Results for crystals that contain indium: volume per atom and formation energy

Calculations with PBE in Quantum ESPRESSO 7.5 yield the volume per atom and formation energy of 10 crystals that contain indium, which the table collects.

| crystal | volume per atom (Å³) | formation energy (eV/atom) |
|---|---|---|
| V3InO6 (R3) | 23.1 | −1.8885 |
| AlGaIn2O4 (P-6m2) | 12.6 | −1.7496 |
| Sc4In3N7 (R-3m) | 12.1 | −0.9464 |
| ScAl2In2N5 (R3m) | 13.5 | −0.7302 |
| GaInP2 (Cm) | 23.5 | −0.3023 |
| Ga5InSb3As2P (Cm) | 27.2 | −0.2201 |
| In5Sb2As3 (Imm2) | 32.2 | −0.1800 |
| Ga2InSb3 (P3m1) | 32.1 | −0.1332 |
| TiIn (WC type) | 20.1 | −0.0195 |
| GaInN2 (P4/nmm) | 11.5 | 0.2182 |

Between volume per atom and formation energy, the values in the table reveal no clear connection. For V3InO6 and GaInP2, the volume per atom is almost the same (23.1 Å³ and 23.5 Å³), while the formation energy is −1.8885 eV/atom for the first and −0.3023 eV/atom for the second.